## Calculated density and lattice parameter a for crystals of space group P-31m

We calculated the density and lattice parameter a of 7 crystals of space group P-31m with PBE+D3(BJ), using the unnamed plane-wave code, and list them in the table. The mean atomic mass listed here follows from the formula and is not an outcome of the calculations.

```
crystal   mean atomic mass (u)  density (g/cm³)  a (Å)
ScVCl6                   38.57              2.5  6.182
Zr2HfSe6                 92.75              6.3  6.461
GeSn2Se6                 87.10              5.9  6.517
ZrHf2Se6                102.45              7.0  6.450
ScVF6                    26.24              2.9  4.996
ScVBr6                   71.92              4.1  6.535
ScVI6                   107.16              5.0  7.023
```

Among these crystals, ScVCl6 has the lowest density, 2.5 g/cm³, and ZrHf2Se6 the highest, 7.0 g/cm³. The density and the mean atomic mass largely go together: a higher density usually comes with a higher mean atomic mass.

One exception is Zr2HfSe6, which has a higher density than ScVI6 (6.3 g/cm³ against 5.0 g/cm³) but a lower mean atomic mass (92.75 u against 107.16 u). That ScVI6 is less dense than Zr2HfSe6 despite its heavier atoms is explained by its larger volume per atom, 35.60 Å³ compared with 24.32 Å³. Because density equals the mean atomic mass over the volume per atom, the extra room wins. If we separate the 3 crystals that contain selenium from the rest, their mean density is 6.4 g/cm³, compared with 3.6 g/cm³ for the rest.